Results for bromine-doped crystals: density of states near the Fermi level, change in volume per atom, distance to the site's neighbours and substitution energy

The following table contains 10 bromine-doped crystals. For each, the density of states near the Fermi level, change in volume per atom, distance to the site's neighbours and substitution energy were computed with PBE in VASP.

```
crystal,crystal structure,defect,DOS within 0.4 eV of the Fermi level (states/eV per atom),change in volume (%),mean distance to neighbours (Å),substitution energy (eV)
ZrTe,NiAs type,"Br-doped, cell of 36 atoms",0.49,-0.64,2.9173,0.851
Cd3TeSe2,P-3m1,"Br-doped, cell of 24 atoms",0.15,-0.25,3.0764,-1.291
CuAgAs2Te2,Pmn2_1,"Br-doped, cell of 24 atoms",0.30,0.24,2.8377,-0.044
InTe,rock salt,"Br-doped, cell of 32 atoms",0.48,1.01,3.2221,-0.419
Hf2S,P6_3/mmc,"Br-doped, cell of 24 atoms",0.50,1.01,2.7481,2.485
Pt3Bi2S2,I2_13,"Br-doped, cell of 28 atoms",0.26,1.60,2.5612,0.927
PdTeSe,P3m1,"Br-doped, cell of 27 atoms",0.45,1.68,2.7441,0.002
NiPS,P2_13,"Br-doped, cell of 24 atoms",0.50,2.50,2.4574,1.265
SbAsTe2Se,C2,"Br-doped, cell of 30 atoms",0.48,4.18,3.2606,-0.282
IrO2,P4_2/mnm,"Br-doped, cell of 24 atoms",0.52,5.32,2.3059,4.207
```

- In general, the substitution energy is higher where the density of states near the Fermi level is higher, with some exceptions.
- One departure from the trend concerns Br-doped InTe and Br-doped Pt3Bi2S2. With a density of states near the Fermi level of 0.48 states/eV per atom, Br-doped InTe lies above Br-doped Pt3Bi2S2 at 0.26 states/eV per atom, but its substitution energy, -0.419 eV, is lower than that of Br-doped Pt3Bi2S2, 0.927 eV.
- At the two ends of the range in density of states near the Fermi level are Br-doped Cd3TeSe2, with 0.15 states/eV per atom, and Br-doped IrO2, with 0.52 states/eV per atom.

Defect energies are stated for neutral defects, with atoms exchanged with the pure elements.